Calculated with SevenNet-l3i5+D3(BJ) in SevenNet 0.13.0, the maximum zone-centre phonon frequency without LO shift, minimum optical phonon frequency and volume per atom of 12 crystals of three elements are collected in the table below.

```
crystal                max. phonon at Γ, no LO shift (cm⁻¹)  min. optical phonon at Γ (cm⁻¹)  volume per atom (Å³)
ZnSiO3 (Imm2)                                           846                             94.3                   8.8
La2Ti2O7 (Cmc2_1)                                       784                             42.4                  12.7
YAlO3 (R32)                                             704                            130.0                  11.4
ScAlO3 (R3c)                                            703                            235.2                   9.8
Zr4HfO10 (I4/mmm)                                       674                             68.2                  11.1
NaLi7O4 (Cm)                                            646                            182.6                   8.6
MgCd4O5 (R3m)                                           559                             30.2                  15.8
AlInS3 (Cm)                                             432                             48.5                  20.7
GeSeS (P3m1)                                            323                            130.7                  20.3
HfRhP (half-Heusler)                                    248                            195.5                  17.0
NbRhPb (half-Heusler)                                   159                            142.4                  20.2
CuAgI2 (P3m1)                                           147                             22.1                  30.2
```

Of all entries, CuAgI2 has the largest volume per atom, at 30.2 Å³, and NaLi7O4 the smallest, at 8.6 Å³. In most cases, the crystals whose maximum zone-centre phonon frequency without LO shift is higher have a smaller volume per atom. La2Ti2O7 and NaLi7O4 go against this tendency. The maximum zone-centre phonon frequency without LO shift of La2Ti2O7 is higher (784 cm⁻¹ against 646 cm⁻¹), but its volume per atom is larger (12.7 Å³ against 8.6 Å³). AlInS3 and HfRhP also run against the trend. With 432 cm⁻¹ against 248 cm⁻¹, AlInS3 has the higher maximum zone-centre phonon frequency without LO shift, but its volume per atom of 20.7 Å³ is larger than the 17.0 Å³ found for HfRhP. Volume per atom averages 11.2 Å³ among the 7 crystals that contain oxygen and 21.7 Å³ among the others.